# Band gap and Young's modulus across crystals that contain arsenic

This table lists 11 crystals that contain arsenic. For each one it gives the band gap and Young's modulus. All values were calculated with PBEsol in VASP.

| crystal | band gap (eV) | Young's modulus (GPa) |
|---|---|---|
| Y4Bi3As (Pm-3m) | 0.00 | 95 |
| AlNi2As (Pmc2_1) | 0.00 | 171 |
| Ga3In2As4P (R3m) | 0.00 | 90 |
| InBAsN (R3m) | 0.00 | 167 |
| Al4Sb2AsP (I-42m) | 0.58 | 87 |
| Al5Sb3AsP (Cm) | 0.72 | 85 |
| CoAsS (P2_13) | 0.84 | 285 |
| LiBeAs (P4/nmm) | 0.93 | 91 |
| CaZnAsF (P4/nmm) | 1.07 | 85 |
| Li4Mg3ZnAs4 (P-43m) | 1.18 | 92 |
| LaAsO4 (I4_1/a) | 3.96 | 138 |

Compare the band gap with the Young's modulus. There's no clear pattern in this table.